**Energy above the bulk, minimum direct gap and layer spacing computed for a set of sheets that contain sulfur**

This table holds the energy above the bulk, minimum direct gap and layer spacing for 9 sheets that contain sulfur. None of it is measured: the numbers were computed with r2SCAN+D3(BJ), using the unnamed plane-wave code.

```
crystal         form  energy above the bulk (J/m²)  minimum direct gap (eV)  layer spacing (Å)
Sb4Te3Se2S  3 layers                           0.3                    0.355              9.994
Sn4Se5S3    2 layers                           0.3                    1.201              6.149
HfSn3S8     3 layers                           0.3                    1.272              5.913
SiS2        2 layers                           0.3                    2.370              5.870
Hf3Se5S     3 layers                           0.4                    1.105              6.159
WS2         5 layers                           0.5                    1.737              6.205
WMo2S6      4 layers                           0.5                    0.971              6.171
Mo2SeS3     4 layers                           0.5                    0.448              6.299
LuBiS2O     2 layers                           0.6                    0.769             13.940
```

The largest minimum direct gap belongs to SiS2, with 2.370 eV, and the smallest minimum direct gap to Sb4Te3Se2S, with 0.355 eV. There is a rough trend in the table: a larger minimum direct gap mostly comes with a smaller layer spacing. For WS2 and Sn4Se5S3 the rule breaks down. The minimum direct gap is 1.737 eV for WS2 and 1.201 eV for Sn4Se5S3, while the layer spacing is 6.205 Å for WS2 and 6.149 Å for Sn4Se5S3, so the layer spacing of WS2 is larger.